### Table of crystals of space group P-4m2: density, formation energy and volume per atom

Below, the density, formation energy and volume per atom of 11 crystals of space group P-4m2 are shown. These values were obtained from PBE calculations in VASP. No calculation gives the mean atomic mass. It is read from the formula.

```
crystal,mean atomic mass (u),density (g/cm³),formation energy (eV/atom),volume per atom (Å³)
In6BiSb5,125.56,5.62,-0.10,37.1
HfTiTe4,122.79,7.06,-0.40,28.9
RbCd2Hg2As3,117.03,7.13,-0.07,27.3
LiMg2In2Ir3,107.73,10.94,-0.32,16.4
Ge3Pb,106.27,6.21,0.18,28.4
Ba3Hf3Al2C2,102.54,6.87,0.25,24.8
Nb5VSn2,94.11,8.56,-0.14,18.3
Ga4Sb3As,89.89,5.24,-0.19,28.5
LuAlHgC2,85.31,8.54,0.59,16.6
Ti3V3Tl2C2,72.92,8.36,-0.25,14.5
Mn3SnC,59.11,8.08,-0.04,12.1
```

A tendency is seen between volume per atom and density. Where the volume per atom is larger, the density is mostly lower. One exception is Nb5VSn2 compared with Mn3SnC: Nb5VSn2 has the larger volume per atom of the two (18.3 Å³ against 12.1 Å³), yet its density is higher (8.56 g/cm³ against 8.08 g/cm³). Nb5VSn2 is denser than Mn3SnC, although its volume per atom is larger. This is explained by the mass of its atoms. Their mean mass is 94.11 u, against 59.11 u for Mn3SnC. Since density is mean atomic mass divided by volume per atom, the heavier atoms account for the difference.